**Computed mean nearest-neighbour distance and minimum direct gap across crystals of three elements**

Below are the mean nearest-neighbour distance and minimum direct gap for 8 crystals of three elements, calculated with PBE+D3(BJ) as implemented in VASP 6.6.1.

\begin{tabular}{lrrr}
\hline
crystal & structure & mean nearest-neighbour distance (Å) & minimum direct gap (eV) \\
\hline
SiPbBr6 & C2 & 2.50 & 2.21 \\
CdHgCl4 & P-4m2 & 2.54 & 1.89 \\
Na2HgO2 & I4/mmm & 2.13 & 1.85 \\
CaHgCl4 & P-4m2 & 2.63 & 1.80 \\
WMo3S8 & Imm2 & 2.40 & 1.50 \\
W4TeSe7 & Pm & 2.55 & 1.00 \\
SbI3Cl8 & P-1 & 2.44 & 0.98 \\
AlBAs2 & P-4m2 & 2.21 & 0.69 \\
\hline
\end{tabular}

Looking at the mean nearest-neighbour distance, the extremes are CaHgCl4 at 2.63 Å and Na2HgO2 at 2.13 Å. Comparing the mean nearest-neighbour distance with the minimum direct gap row by row, no consistent pattern shows up. CdHgCl4 and W4TeSe7 are close in mean nearest-neighbour distance (2.54 Å compared with 2.55 Å) while their minimum direct gap values, 1.89 eV and 1.00 eV, are well apart.